Calculated formation energy and minimum direct gap of crystals that contain antimony

For 14 crystals that contain antimony, we calculated the formation energy and minimum direct gap with PBE, using the unnamed plane-wave code, and collect the results in the following table.

| crystal | formation energy (eV/atom) | minimum direct gap (eV) |
|---|---|---|
| GaSb3As4 (R3m) | 0.0283 | 0.4 |
| Al5BiSb4 (I-4m2) | -0.1226 | 0.9 |
| Al2Ga3SbAs4 (Imm2) | -0.3338 | 0.4 |
| NbFeSb (half-Heusler) | -0.3452 | 1.2 |
| Al5Sb2P3 (R3m) | -0.3705 | 0.4 |
| Al4SbAs2P (Cm) | -0.4094 | 1.0 |
| NaLiSb2Se4 (Pmm2) | -0.6124 | 0.3 |
| SrLiSbS3 (P2_1/c) | -1.1934 | 1.6 |
| KSbO3 (R-3) | -1.5842 | 2.8 |
| K4VSbO6 (P3) | -1.6932 | 1.8 |
| K4TaSbO6 (P3) | -1.8516 | 3.1 |
| BaSb2O6 (P-31m) | -1.8622 | 3.1 |
| Ba2SbPO6 (Fm-3m) | -2.0574 | 2.6 |
| Ta2NbSbO10 (Amm2) | -2.3267 | 2.9 |

The highest formation energy in the table belongs to GaSb3As4, with 0.0283 eV/atom, and the lowest formation energy to Ta2NbSbO10, with -2.3267 eV/atom. In most cases, a larger minimum direct gap goes together with a lower formation energy. The trend does not hold for Al5BiSb4 and NaLiSb2Se4. Although Al5BiSb4 has the larger minimum direct gap of the two (0.9 eV against 0.3 eV), its formation energy is higher than that of NaLiSb2Se4 (-0.1226 eV/atom against -0.6124 eV/atom). If the table is split into the 6 crystals that contain oxygen and the others, the mean formation energy is -1.8959 eV/atom for the first group and -0.4199 eV/atom for the second.